Maximum atomic spin moments, computed for crystals that contain zinc

This table covers 10 crystals that contain zinc. Their maximum atomic spin moments were calculated with revPBE using FLEUR MaX-R8.1. All structures were first relaxed with PBE. Only the formula is needed for the mean atomic mass, which is therefore not a result of the calculations.

```
crystal   structure  mean atomic mass (u)  max. spin moment of an atom (μB)
Mn2ZnTe4     spinel                 97.95                              3.83
Mn3Zn2Tl     P4/mmm                 83.33                              3.52
EuZn2AsP       P3m1                 77.72                              6.75
Mn2ZnSe4     spinel                 70.16                              3.82
Mn3Zn2In     P4/mmm                 68.40                              3.11
Mn3Zn4Cu      Im-3m                 61.23                              3.30
Mn3Zn2Ga     P4/mmm                 60.88                              3.06
ZnCo3C        Pm-3m                 50.84                              0.41
ZnCuO2        P-6m2                 40.23                              0.00
ZnCr2O4      spinel                 33.34                              2.67
```

Of the crystals listed, EuZn2AsP has the largest maximum atomic spin moment, 6.75 μB, and ZnCuO2 the smallest, 0.00 μB. Crystals with a higher mean atomic mass tend to have a larger maximum atomic spin moment as well. Compared with EuZn2AsP, Mn2ZnTe4 has a higher mean atomic mass, 97.95 u against 77.72 u. Even so, its maximum atomic spin moment of 3.83 μB is smaller than that of EuZn2AsP, 6.75 μB. Down one group of the periodic table, with only one element changed, the maximum atomic spin moment rises at each step: Mn3Zn2Ga 3.06 μB, Mn3Zn2In 3.11 μB, Mn3Zn2Tl 3.52 μB.